Ionisation energy, band gap and electron affinity: results for films with (110) faces

Here are the calculated ionisation energy, band gap and electron affinity of 13 films with (110) faces. Method: HSE06, run in VASP. Before the calculations, the structures were relaxed with r2SCAN.

| crystal | crystal structure | film | ionisation energy (eV) | band gap (eV) | electron affinity (eV) |
|---|---|---|---|---|---|
| TiO2(110) | I4_1/amd | 6.7 Å | 7.51 | 3.72 | 3.787 |
| CsCl(110) | CsCl type | 11.2 Å | 6.33 | 5.40 | 0.923 |
| Cs2PtH3F3(110) | Fmm2 | 6.2 Å | 6.26 | 4.08 | 2.178 |
| CuBr(110) | zinc blende | 4.0 Å | 5.73 | 2.98 | 2.746 |
| TlCuSe2(110) | I-42d | 6.2 Å | 5.47 | 0.84 | 4.636 |
| AlSb(110) | zinc blende | 8.7 Å | 5.32 | 1.41 | 3.915 |
| Ga2GeS(110) | I-42d | 7.9 Å | 5.27 | 1.61 | 3.661 |
| InAs(110) | zinc blende | 10.7 Å | 5.23 | 1.28 | 3.950 |
| ZnSnSb2(110) | I-42d | 4.4 Å | 5.18 | 1.04 | 4.138 |
| GaSb(110) | zinc blende | 10.8 Å | 4.88 | 1.14 | 3.740 |
| TiRhAs(110) | half-Heusler | 10.3 Å | 4.34 | 0.55 | 3.794 |
| HfNiGe(110) | half-Heusler | 12.3 Å | 4.19 | 0.38 | 3.809 |
| SrCaPCl(110) | P4/mmm | 15.2 Å | 3.69 | 1.38 | 2.311 |

A larger band gap tends to go with a higher ionisation energy. SrCaPCl(110) and TlCuSe2(110) break the trend. With 1.38 eV, the band gap of SrCaPCl(110) is larger than the 0.84 eV of TlCuSe2(110). The ionisation energy of SrCaPCl(110) is lower, though: 3.69 eV against 5.47 eV.